For 6 crystals of space group R-3m that contain carbon we calculated lattice parameters a with LDA, using Quantum ESPRESSO, and collected the results in the table. The mean atomic mass is fixed by the chemical formula rather than computed.

```
crystal,a (Å),mean atomic mass (u)
C,2.44,12.0
MgCN2,3.21,16.1
CaCN2,3.59,20.0
SiC,3.06,20.0
Al4C3,3.31,20.6
SrCN2,3.88,31.9
```

The lattice parameter a and the mean atomic mass tend to rise together: a larger lattice parameter a usually comes with a higher mean atomic mass. MgCN2 and SiC go against this. The lattice parameter a is 3.21 Å for MgCN2 and 3.06 Å for SiC, while the mean atomic mass is 16.1 u for MgCN2 and 20.0 u for SiC, so MgCN2 has the lower mean atomic mass despite its larger lattice parameter a.